# Density of states near the Fermi level and work function across films with (10-10) faces

What follows is a table of 11 films with (10-10) faces. The density of states near the Fermi level and work function in it were calculated at the r2SCAN level with GPAW. The crystal structures were relaxed beforehand with PBE, not with the method used for these values.

```
crystal	crystal structure	film	DOS within 0.2 eV of the Fermi level (states/eV per atom)	work function (eV)
TaN(10-10)	P-62m	15.1 Å	0.30	3.74
HfTa2C3(10-10)	P-3m1	8.3 Å	0.30	4.56
HfN(10-10)	NiAs type	13.6 Å	0.31	3.91
GaSe(10-10)	NiAs type	13.3 Å	0.34	4.93
Mn3Bi2As(10-10)	–	11 Å, As at the surface	0.39	4.58
TaMoN2(10-10)	–	8 Å, N at the surface	0.43	4.38
Na3In2Hg4(10-10)	–	14 Å, In at the surface	0.46	4.00
WN(10-10)	–	8 Å, W at the surface	0.47	4.36
AuSn(10-10)	NiAs type	7.6 Å	0.53	4.33
HfTi2C3(10-10)	P-3m1	8.2 Å	0.57	4.10
Ta2N(10-10)	CdI2 type	5.4 Å	0.91	4.16
```

Work function and density of states near the Fermi level don't seem to be connected in any obvious way here.